## Crystals that contain nickel: calculated density of states near the Fermi level and maximum atomic spin moment

The table lists 10 crystals that contain nickel with their density of states near the Fermi level and maximum atomic spin moment, calculated with PBE in GPAW 26.7.0. The structures used here had first been relaxed with PBEsol. Only the mean atomic mass is taken from the formula. The other values are calculated.

| crystal | DOS within 0.2 eV of the Fermi level (states/eV per atom) | max. spin moment of an atom (μB) | mean atomic mass (u) |
|---|---|---|---|
| MnAlNi2 (Heusler) | 0.671 | 3.18 | 49.8 |
| Fe2Co3Ni3 (P4mm) | 0.780 | 2.70 | 58.1 |
| FeNiPdRh (Pmmm) | 0.785 | 2.99 | 81.0 |
| FeCo2Ni4Au (Pmm2) | 0.984 | 2.68 | 75.7 |
| Co2NiPt (I4/mmm) | 1.052 | 1.77 | 92.9 |
| LuNi5 (P6/mmm) | 1.092 | 0.28 | 78.1 |
| Co3NiSn2 (Amm2) | 1.187 | 0.99 | 78.8 |
| CoNiRu (P3m1) | 1.415 | 1.36 | 72.9 |
| CeGa2Ni2 (I4/mmm) | 1.605 | 0.33 | 79.4 |
| NiPt (P-3m1) | 1.865 | 0.84 | 126.9 |

Of all entries, MnAlNi2 has the largest maximum atomic spin moment (3.18 μB) and LuNi5 has the smallest (0.28 μB). A higher density of states near the Fermi level tends to go with a smaller maximum atomic spin moment in this table.

The tendency does not hold for CoNiRu and LuNi5. Although CoNiRu has the higher density of states near the Fermi level, 1.415 states/eV per atom compared with 1.092 states/eV per atom, its maximum atomic spin moment of 1.36 μB is larger than the 0.28 μB of LuNi5. A mean maximum atomic spin moment of 2.79 μB holds for the 3 crystals that contain iron, against 1.25 μB for the rest.